We calculate the densities of states near the Fermi level of 10 crystals of three elements. We use PW91 and run the calculations in GPAW. The table below shows the results. We take the structures as relaxed with PBEsol. We list the mean atomic mass for comparison. It comes from the formula, not from the calculations.

| crystal | structure | DOS within 0.2 eV of the Fermi level (states/eV per atom) | mean atomic mass (u) |
|---|---|---|---|
| PdGeO2 | R-3m | 0.6 | 53 |
| Co3Ru2W | P3m1 | 1.2 | 94 |
| Cu2PF | R-3m | 0.3 | 44 |
| Pt4Si3Ge | R3m | 0.2 | 117 |
| GaSb2As3 | P3m1 | 0.2 | 90 |
| ZrTiSi2 | Pmc2_1 | 0.3 | 49 |
| FeCo2Pd5 | Pm | 0.9 | 88 |
| Al3CoCu2 | P4/mmm | 0.3 | 44 |
| TiBiO3 | cubic perovskite | 0.5 | 61 |
| In2BiSb | P2_1/m | 0.3 | 140 |

The mean atomic mass neither rises nor falls in any clear way with the density of states near the Fermi level here. Group the crystals. Those that contain cobalt (3 of them) average 0.8 states/eV per atom in density of states near the Fermi level. The remaining ones average 0.3 states/eV per atom.